For 9 crystals of space group Amm2 that contain selenium, the band gaps were calculated with PBEsol using CP2K, and the results are given below. Unlike the other columns, the mean atomic mass comes directly from the formula, not from the calculations.

| crystal | mean atomic mass (u) | band gap (eV) |
|---|---|---|
| La4Se3O4 | 77.87 | 1.17 |
| Zn4Te2SeS | 78.47 | 0.76 |
| Zn3CdTe2SeS | 84.35 | 0.62 |
| Zn2Cd2Te2SeS | 90.23 | 0.38 |
| Cd4Te2SeS | 101.98 | 0.35 |
| Zr3HfSe8 | 90.33 | 0.21 |
| NaLaTi2Se6 | 73.15 | 0.00 |
| MnCu2SnSe4 | 77.08 | 0.00 |
| BaTiSe3 | 84.42 | 0.00 |

In mean atomic mass, La4Se3O4 and MnCu2SnSe4 are close, at 77.87 u and 77.08 u, yet in band gap they are well apart, at 1.17 eV and 0.00 eV. The band gap does not follow the mean atomic mass in any clear way here.